Data brief: ionisation energy, minimum direct gap and electron affinity of films that contain arsenic

The table lists the ionisation energy, minimum direct gap and electron affinity of 9 films that contain arsenic, calculated with HSE06@PBE in GPAW. Each structure had first been relaxed with PBEsol.

\begin{tabular}{lrrrrr}
\hline
crystal & crystal structure & film & ionisation energy (eV) & minimum direct gap (eV) & electron affinity (eV) \\
\hline
SrZnCdAs2(11-20) & P3m1 & 4.3 Å & 4.699 & 1.7 & 3.03 \\
GaAs(110) & zinc blende & 22.0 Å & 5.238 & 1.4 & 3.84 \\
Al2GaAs3(11-20) & P3m1 & 10.0 Å & 5.603 & 1.7 & 4.24 \\
Al2GaAsP2(010) & Imm2 & 5.9 Å & 5.641 & 1.5 & 4.78 \\
Ga3As2P(100) & Imm2 & 4.0 Å & 5.730 & 2.5 & 3.42 \\
Al2InAs2P(010) & Cm & 8.1 Å & 5.738 & 2.2 & 3.81 \\
In2AsP(11-20) & P3m1 & 4.2 Å & 5.809 & 2.5 & 3.33 \\
AlAsN2O(010) & Cc & 5.8 Å & 7.067 & 3.2 & 3.85 \\
Mg2As2O7(110) & C2/m & 15.3 Å & 9.015 & 5.4 & 3.61 \\
\hline
\end{tabular}

On the whole, the minimum direct gap rises with the ionisation energy. Al2GaAsP2(010) and SrZnCdAs2(11-20) run against this: Al2GaAsP2(010) has the higher ionisation energy (5.641 eV against 4.699 eV), yet its minimum direct gap is smaller, 1.5 eV against 1.7 eV. The highest ionisation energy belongs to Mg2As2O7(110) and the lowest ionisation energy to SrZnCdAs2(11-20).